Using LDA in the unnamed code, we calculated the cohesive energy and bulk modulus of 8 elemental crystals, which the table below summarizes.

```
crystal      cohesive energy (eV/atom)  bulk modulus (GPa)
Mg (R-3m)                         1.76                  40
Ga (Cmcm)                         3.42                  58
Bi (Pmma)                         3.45                  54
As (Cmce)                         3.94                  36
Ge (Fmmm)                         4.40                  80
Sc (P6_222)                       4.77                  56
Ti (bcc)                          6.37                 120
Hf (Im-3m)                        7.38                 115
```

Crystals with a higher bulk modulus tend to have a higher cohesive energy as well. Compared with As, Ga has a higher bulk modulus (58 GPa against 36 GPa) but a lower cohesive energy (3.42 eV/atom against 3.94 eV/atom), contrary to the trend.